**Table of maximum shift of a host atom, density of states near the Fermi level and defect formation energy for boron interstitials**

Quantum ESPRESSO was used to calculate maximum shift of a host atom, density of states near the Fermi level and defect formation energy at the PBEsol level for 7 boron interstitials, and the table reports the values obtained.

```
crystal	crystal structure	defect	max. shift of a host atom (Å)	DOS within 0.4 eV of the Fermi level (states/eV per atom)	defect formation energy (eV)
SiP2	Pa-3	B interstitial, cell of 25 atoms	0.798	0.11	1.40
HfSi	Pnma	B interstitial, cell of 33 atoms	0.278	0.31	1.75
Zr2HfTiN4	R3m	B interstitial, cell of 33 atoms	0.470	0.33	4.25
Nb2C	Pnma	B interstitial, cell of 25 atoms	0.077	0.41	-0.45
WMo3N4	P-6m2	B interstitial, cell of 33 atoms	0.171	0.44	4.84
AlRu	CsCl type	B interstitial, cell of 33 atoms	0.470	0.60	0.92
HfZn2	cubic Laves	B interstitial, cell of 25 atoms	0.612	0.74	1.42
```

Maximum shift of a host atom ranges from 0.077 Å for the B interstitial in Nb2C to 0.798 Å for the B interstitial in SiP2. Sorting the entries by maximum shift of a host atom does not produce any recognizable order in density of states near the Fermi level.

The energies listed are those of neutral defects, where atoms are exchanged with the pure elements.